Here we compare shear modulus and longitudinal speed of sound for 17 crystals of space group C2/m. The values come from calculations with PBEsol, run in the unnamed code.

| crystal | shear modulus (GPa) | longitudinal speed of sound (km/s) |
|---|---|---|
| Ga2HgSe2 | 11.0 | 2.382 |
| RbK5F6 | 17.3 | 4.411 |
| Cd2Ag3BiO6 | 21.5 | 4.133 |
| Mg6Te5Se | 34.2 | 4.495 |
| Ba2SrSi6 | 38.9 | 5.162 |
| Zn6Se5S | 39.8 | 4.650 |
| SiGe | 56.5 | 6.310 |
| Na2HfZnO4 | 57.3 | 5.373 |
| Ti2NiS4 | 64.7 | 6.598 |
| Al2PtRh | 69.3 | 5.224 |
| Al2CoRh | 71.1 | 6.159 |
| Mg2TiGeO6 | 78.0 | 7.714 |
| Sc3Ga2InN6 | 106.9 | 7.623 |
| Ti2Co3PtIr2 | 158.1 | 5.923 |
| Zr3TiNb2N6 | 162.6 | 8.246 |
| Ti2CrN3 | 183.3 | 9.587 |
| Hf2TiNbC4 | 203.2 | 7.361 |

Of all the crystals here, Hf2TiNbC4 has the highest shear modulus. Its value is 203.2 GPa. The lowest shear modulus is that of Ga2HgSe2, 11.0 GPa. In most cases, the longitudinal speed of sound is higher when the shear modulus is higher. This is a tendency, not a law. Take Al2PtRh and SiGe. Al2PtRh has the higher shear modulus, 69.3 GPa against 56.5 GPa. But its longitudinal speed of sound is lower, 5.224 km/s against 6.310 km/s.